Calculations with PBE+D4 in CP2K give the density of states near the Fermi level, mean nearest-neighbour distance and Fermi velocity for each of the 10 crystals that contain selenium in the table.

| crystal | DOS within 0.2 eV of the Fermi level (states/eV per atom) | mean nearest-neighbour distance (Å) | mean Fermi velocity (×10⁵ m/s) |
|---|---|---|---|
| AgSe (zinc blende) | 0.896 | 2.554 | 5.015 |
| CuSe (zinc blende) | 0.811 | 2.363 | 5.243 |
| BiSe3 (R3m) | 0.715 | 2.935 | 6.103 |
| AuSe (wurtzite) | 0.713 | 2.501 | 4.877 |
| AuSe (NiAs type) | 0.640 | 2.765 | 5.436 |
| AuSe (rock salt) | 0.463 | 2.716 | 10.925 |
| AuSe3 (P4/mmm) | 0.440 | 2.596 | 11.294 |
| AgSe3 (P4/mmm) | 0.434 | 2.623 | 10.797 |
| GaSe (NiAs type) | 0.281 | 2.745 | 8.725 |
| InCdTeSe (P4/mmm) | 0.227 | 2.950 | 11.186 |

There is a general trend in the table. When the Fermi velocity is higher, the density of states near the Fermi level is in most cases lower. Not every pair follows the tendency. CuSe has the higher Fermi velocity (5.243 ×10⁵ m/s, compared with 4.877 ×10⁵ m/s for AuSe (wurtzite)), yet its density of states near the Fermi level is higher (0.811 states/eV per atom, compared with 0.713 states/eV per atom). The Fermi velocity ranges from 4.877 ×10⁵ m/s for AuSe (wurtzite) to 11.294 ×10⁵ m/s for AuSe3.